Crystals of space group I2_12_12_1 that contain arsenic: lattice parameters c

The following table gives the lattice parameters c of 6 crystals of space group I2_12_12_1 that contain arsenic. The values are results of PBEsol calculations carried out in SIESTA 5.4.2. The mean atomic mass is fixed by the composition and is not an outcome of the calculations.

```
crystal,mean atomic mass (u),c (Å)
MgGeSbAs,73.4,11.667
AlGaBiAs,95.2,11.980
MgGeAsP,50.7,10.919
CdAsP,72.8,8.167
GaInAsP,72.6,11.664
ZnSnAsP,72.5,11.595
```

Sorting the table by lattice parameter c shows the mean atomic mass increasing for the most part. The tendency fails for ZnSnAsP relative to CdAsP: the lattice parameter c is larger for ZnSnAsP (11.595 Å, as against 8.167 Å), whereas the mean atomic mass is lower (72.5 u, as against 72.8 u). Of the crystals in the table, AlGaBiAs has the largest lattice parameter c, at 11.980 Å, and CdAsP the smallest, at 8.167 Å.